The table lists band gaps for 8 crystals of space group R3m, calculated with LDA (VWN) in FLEUR. The structures used here were relaxed with rev-vdW-DF2 in advance. Mean atomic masses are fixed by the formulas and need no calculation.

| crystal | band gap (eV) | mean atomic mass (u) |
|---|---|---|
| Ga2PCl | 1.558 | 51 |
| Ga2PF | 0.794 | 47 |
| Ga2PI | 0.439 | 74 |
| PdBrCl | 0.000 | 74 |
| CuBiNCl | 0.289 | 80 |
| GaInGe2Te5 | 0.000 | 108 |
| Ga2PBr | 1.191 | 63 |
| AlSbTe2Se | 0.000 | 97 |

Band gap shows no steady trend down the group: Ga2PF 0.794 eV, Ga2PCl 1.558 eV, Ga2PBr 1.191 eV, Ga2PI 0.439 eV. The mean atomic mass is mostly lower where the band gap is larger. Compare CuBiNCl with PdBrCl. With 0.289 eV, CuBiNCl has the larger band gap (against 0.000 eV), yet its mean atomic mass of 80 u is higher than the 74 u of PdBrCl. The 4 entries that contain phosphorus average 0.996 eV in band gap, against 0.072 eV for all other entries. The LDA (VWN) band gaps are usually smaller than measured values.